For a first look at fluorine-doped crystals, the table shows the substitution energy, change in volume per atom and distance to the site's neighbours of 8 of them, as calculated with SevenNet-l3i5+D3(BJ) in SevenNet.

| crystal | crystal structure | defect | substitution energy (eV) | change in volume (%) | mean distance to neighbours (Å) |
|---|---|---|---|---|---|
| ZrTiPb2O6 | Pmm2 | F-doped, cell of 40 atoms | -0.7 | 0.18 | 2.24 |
| ZrHf2TiO8 | Pmm2 | F-doped, cell of 24 atoms | -0.4 | 0.59 | 2.03 |
| Ba2SrHf3O9 | Cmmm | F-doped, cell of 30 atoms | 0.3 | 0.69 | 2.25 |
| PbO2 | P4_2/mnm | F-doped, cell of 24 atoms | -2.1 | 0.80 | 2.34 |
| LaClO | P4/nmm | F-doped, cell of 24 atoms | 0.8 | 0.98 | 2.49 |
| Sr2ZrHfO6 | I4/m | F-doped, cell of 30 atoms | 0.8 | 1.18 | 2.24 |
| MgZnO2 | Pmmn | F-doped, −2% biaxial strain in the (010) plane, cell of 32 atoms | 1.0 | 1.29 | 2.21 |
| AlClO | Pmmn | F-doped, cell of 24 atoms | 1.3 | 1.96 | 2.20 |

As a general tendency, the substitution energy is higher where the change in volume per atom is larger. F-doped PbO2 and F-doped ZrHf2TiO8 go against this. With 0.80 %, F-doped PbO2 has the larger change in volume per atom (for F-doped ZrHf2TiO8 it is 0.59 %), but the substitution energy of F-doped PbO2, -2.1 eV, is lower than that of F-doped ZrHf2TiO8, -0.4 eV. A quick note on the defects: they are neutral, and the energies refer to atoms exchanged with the pure elements.